For 15 antimony-doped crystals, the table gives the maximum gap near the Fermi level and substitution energy as calculated in VASP 6.6.1 at the PBEsol level.

\begin{tabular}{lrrrr}
\hline
crystal & crystal structure & defect & max. gap near the Fermi level (eV) & substitution energy (eV) \\
\hline
Al2Ga3As5 & R3m & Sb-doped, cell of 40 atoms & 0.69 & 0.7 \\
SiGe & I2\_12\_12\_1 & Sb-doped, cell of 32 atoms & 0.34 & 0.9 \\
Si7Ge5 & R3 & Sb-doped, cell of 24 atoms & 0.23 & 0.9 \\
Si2Ge3 & R3m & Sb-doped, cell of 30 atoms & 0.23 & 1.0 \\
Si5SnC6 & Cm & Sb-doped, cell of 48 atoms & 0.89 & 1.1 \\
Si3H & – & Sb-doped, sheet, cell of 32 atoms & 0.42 & 1.1 \\
SiSnC2 & P3m1 & Sb-doped, cell of 36 atoms & 0.79 & 1.5 \\
GeCS4 & I-4 & Sb-doped, cell of 30 atoms & 0.73 & 1.5 \\
Zn2CdTeS2 & P3m1 & Sb-doped, cell of 36 atoms & 0.24 & 2.0 \\
Al2TeSe & – & Sb-doped, sheet, cell of 36 atoms & 1.20 & 2.2 \\
MgZn4BeSe6 & P3m1 & Sb-doped, cell of 36 atoms & 1.04 & 3.1 \\
Mg4TeSe3 & P-43m & Sb-doped, cell of 32 atoms & 1.08 & 3.2 \\
MgZnSe2 & I-42d & Sb-doped, cell of 32 atoms & 0.70 & 4.0 \\
Zr3GeO8 & Cmmm & Sb-doped, cell of 48 atoms & 1.70 & 6.5 \\
MgZnO2 & P4/mmm & Sb-doped, cell of 32 atoms & 0.96 & 6.8 \\
\hline
\end{tabular}

The substitution energy is highest for Sb-doped MgZnO2, at 6.8 eV, and lowest for Sb-doped Al2Ga3As5, at 0.7 eV. The substitution energy and the maximum gap near the Fermi level tend to rise together: a higher substitution energy usually comes with a larger maximum gap near the Fermi level.

Sb-doped Zn2CdTeS2 and Sb-doped Si5SnC6 run counter to this tendency. The substitution energy of Sb-doped Zn2CdTeS2 (2.0 eV) exceeds that of Sb-doped Si5SnC6 (1.1 eV), whereas the maximum gap near the Fermi level of Sb-doped Zn2CdTeS2 (0.24 eV) is smaller than that of Sb-doped Si5SnC6 (0.89 eV). Averaged over the 4 crystals that contain magnesium, the substitution energy is 4.3 eV. For the rest it is 1.8 eV. Defect energies are given for neutral defects, with atoms exchanged with the pure elements.